## Results for point defects in crystals that contain zinc: maximum gap near the Fermi level, change in volume per atom and distance to the site's neighbours

Listed below are 6 point defects in crystals that contain zinc with their maximum gap near the Fermi level, change in volume per atom and distance to the site's neighbours, as obtained from r2SCAN calculations in VASP 6.6.1.

| crystal | crystal structure | defect | max. gap near the Fermi level (eV) | change in volume (%) | mean distance to neighbours (Å) |
|---|---|---|---|---|---|
| MgZnO2 | P3m1 | 16.7% Cl | 0.9 | 12.5 | 2.618 |
| Cu2ZnSnSe4 | I-42m | Pb-doped, cell of 40 atoms | 0.3 | 0.7 | 2.709 |
| ZnCu2GeSe4 | I-42m | 25% Pb | 0.3 | 10.9 | 2.874 |
| Mg4Zn3O7 | R3m | 14.3% N | 1.0 | 1.0 | 2.159 |
| Zn5Te4S | R3m | Sb-doped, cell of 40 atoms | 0.5 | 2.0 | 2.886 |
| ZrZnF6 | Fm-3m | 4.17% O | 5.5 | 0.3 | 2.016 |

A tendency is seen for the maximum gap near the Fermi level to be smaller where the distance to the site's neighbours is larger. An exception to this tendency is Sb-doped Zn5Te4S: its distance to the site's neighbours is larger than that of Pb-doped Cu2ZnSnSe4 (2.886 Å against 2.709 Å), yet its maximum gap near the Fermi level is larger (0.5 eV against 0.3 eV).